**Data brief on crystals with the half-Heusler structure that contain silicon: density and elastic constant C44**

For 6 crystals with the half-Heusler structure that contain silicon, I give the density and elastic constant C44 below. These are calculated values, obtained with PBEsol as implemented in GPAW 26.7.0.

<table>
<tr><th>crystal</th><th>density (g/cm³)</th><th>C44 (GPa)</th></tr>
<tr><td>LiAlSi</td><td>1.992</td><td>59</td></tr>
<tr><td>LiInSi</td><td>4.184</td><td>48</td></tr>
<tr><td>VCoSi</td><td>5.899</td><td>118</td></tr>
<tr><td>NbCoSi</td><td>6.893</td><td>115</td></tr>
<tr><td>VWSi</td><td>8.705</td><td>18</td></tr>
<tr><td>VIrSi</td><td>9.738</td><td>103</td></tr>
</table>

Of all entries, VCoSi shows the highest elastic constant C44, 118 GPa. At the other end is VWSi, with 18 GPa. Sorting by density does not bring the elastic constant C44 into any recognisable order.